Calculated Young's modulus, minimum direct gap and elastic constant C11 for crystals of space group R-3

Below are the Young's modulus, minimum direct gap and elastic constant C11 of 8 crystals of space group R-3, all calculated with PBEsol in the unnamed plane-wave code.

| crystal | Young's modulus (GPa) | minimum direct gap (eV) | C11 (GPa) |
|---|---|---|---|
| MgSnSe3 | 57 | 0.33 | 96.5 |
| LiBiO3 | 52 | 1.47 | 166.2 |
| AlGaS3 | 107 | 1.81 | 169.6 |
| CaPbO3 | 121 | 1.81 | 200.5 |
| AlCuC2O6 | 69 | 1.43 | 262.0 |
| Li2NbSbO6 | 245 | 3.34 | 271.3 |
| GaInO3 | 198 | 1.88 | 323.0 |
| MgTiO3 | 228 | 3.65 | 329.0 |

There is a tendency for a higher elastic constant C11 to come with a higher Young's modulus. Against this, LiBiO3 has a higher elastic constant C11 than MgSnSe3 (166.2 GPa against 96.5 GPa), while its Young's modulus is lower: 52 GPa against 57 GPa.